Listed are 6 crystals of space group P-6m2 that contain nitrogen with their density and band gap, as calculated in tblite with GFN1-xTB. The mean atomic mass needed no calculation beyond the formula.

| crystal | mean atomic mass (u) | density (g/cm³) | band gap (eV) |
|---|---|---|---|
| B3AsN2 | 22.6 | 3.433 | 0.000 |
| FeB3N4 | 18.0 | 2.948 | 0.000 |
| GaB3P2N2 | 24.0 | 2.946 | 0.294 |
| BN | 12.4 | 2.228 | 3.972 |
| AlB7N8 | 13.4 | 2.171 | 2.026 |
| B2PN | 16.7 | 2.133 | 0.737 |

On the whole, a larger band gap went with a lower mean atomic mass in this table. GaB3P2N2 and FeB3N4 did not fit the tendency. GaB3P2N2 had the larger band gap, 0.294 eV against 0.000 eV, and still the higher mean atomic mass, 24.0 u against 18.0 u.